Sheets that contain selenium: minimum direct gap, layer spacing and electron affinity

The table below lists the minimum direct gap, layer spacing and electron affinity of 6 sheets that contain selenium, all calculated with r2SCAN+D3(BJ) in GPAW.

```
crystal	form	minimum direct gap (eV)	layer spacing (Å)	electron affinity (eV)
Hf2SeS3	2 layers	1.28	6.0124	5.107
HfSe2	3 layers	1.76	6.2309	5.009
SnSe2	parallel, Se over a deeper Se	1.33	6.2441	5.270
HfTeSe	turned 180°, Se over Hf	0.96	6.5872	4.766
Al2SeS	parallel, Se over S	2.88	8.6616	3.961
GaSe	turned 180°, Se over Se	2.32	8.7134	3.604
```

On the whole, the layer spacing goes down as the electron affinity goes up: where the electron affinity is larger, the layer spacing is mostly smaller. An example that does not fit is SnSe2, whose electron affinity of 5.270 eV is larger than the 5.107 eV of Hf2SeS3, while its layer spacing, at 6.2441 Å, is larger than the 6.0124 Å of Hf2SeS3. Averaged over the 3 crystals that contain hafnium, the layer spacing is 6.2768 Å. For the remaining crystals the mean is 7.8730 Å.